# Computed values of surface energy, work function, mean nearest-neighbour distance and density of states near the Fermi level for films with (001) faces

This table records the surface energy, work function, mean nearest-neighbour distance and density of states near the Fermi level calculated for 7 films with (001) faces. GPAW 26.7.0 was used with PBEsol throughout.

| crystal | crystal structure | film | surface energy (J/m²) | work function (eV) | mean nearest-neighbour distance (Å) | DOS within 0.2 eV of the Fermi level (states/eV per atom) |
|---|---|---|---|---|---|---|
| Nb2W5(001) | C2/m | 5.2 Å | 3.7 | 4.110 | 2.6230 | 1.1 |
| Mo2C(001) | Pbcn | 5.2 Å | 3.5 | 3.756 | 2.0545 | 0.7 |
| Nb2WMo2(001) | C2/m | 8.2 Å | 3.4 | 3.947 | 2.6149 | 1.0 |
| Ir(001) | fcc | 9.6 Å | 3.3 | 5.692 | 2.6472 | 1.0 |
| Zr2TiN3(001) | Immm | 18.9 Å | 2.9 | 2.970 | 2.1625 | 0.5 |
| HfTa2C3(001) | Cmcm | 4.5 Å | 2.0 | 3.188 | 2.1632 | 0.3 |
| Ti(001) | fcc | 16.2 Å | 1.8 | 4.184 | 2.8102 | 1.9 |

Of the crystals in the table, Ir(001) had the largest work function, at 5.692 eV, and Zr2TiN3(001) the smallest, at 2.970 eV. In most cases, a larger mean nearest-neighbour distance went with a larger work function. One counterexample was Zr2TiN3(001), whose mean nearest-neighbour distance of 2.1625 Å was larger than that of Mo2C(001), at 2.0545 Å. Its work function, 2.970 eV, was nevertheless smaller than the 3.756 eV found for Mo2C(001). A pair with nearly equal mean nearest-neighbour distance was Nb2W5(001), at 2.6230 Å, and Ir(001), at 2.6472 Å. The work function was 4.110 eV for the first and 5.692 eV for the second.